The ionisation energy, minimum direct gap and electron affinity of 14 films that contain oxygen were calculated with PBE+D3(BJ), using SIESTA 5.4.2, and are given in the table. Relaxation of the structures was done earlier, with PBE.

| crystal | crystal structure | film | ionisation energy (eV) | minimum direct gap (eV) | electron affinity (eV) |
|---|---|---|---|---|---|
| K4I2O(100) | I4/mmm | 8.0 Å | 2.56 | 1.134 | 1.4 |
| LaLuO3(001) | Pnma | 11.6 Å | 4.76 | 3.308 | 1.5 |
| LaAgO2(11-20) | P6_3/mmc | 3.8 Å | 4.52 | 2.939 | 1.6 |
| Mg3ZnO4(110) | P4/mmm | 6.4 Å | 4.81 | 3.031 | 2.3 |
| MgZnO2(100) | Pmn2_1 | 8.3 Å | 5.63 | 2.285 | 3.4 |
| MgAlInO4(11-20) | R3m | 5.0 Å | 5.49 | 1.607 | 3.9 |
| AlGaCu2O4(11-20) | P-3m1 | 4.4 Å | 4.84 | 0.950 | 3.9 |
| Ga2O3(0001) | R-3c | 9.1 Å | 6.80 | 2.632 | 4.2 |
| Mg2ZnCdO4(11-20) | R3m | 7.8 Å | 5.67 | 1.357 | 4.3 |
| MgGeO3(001) | C2/c | 10.3 Å | 6.46 | 2.115 | 4.4 |
| CdSO4(100) | Pmn2_1 | 16.4 Å | 7.33 | 3.030 | 4.6 |
| SiGeN2O(010) | Cm | 9.0 Å | 6.43 | 1.768 | 4.7 |
| SiGeO4(100) | P2_1 | 13.2 Å | 6.82 | 1.028 | 5.8 |
| GeO2(100) | rutile | 4.5 Å | 8.39 | 2.495 | 5.9 |

Here minimum direct gap says little about electron affinity. The minimum direct gap of LaLuO3(001), 3.308 eV, is the largest in the table. That of AlGaCu2O4(11-20), 0.950 eV, is the smallest.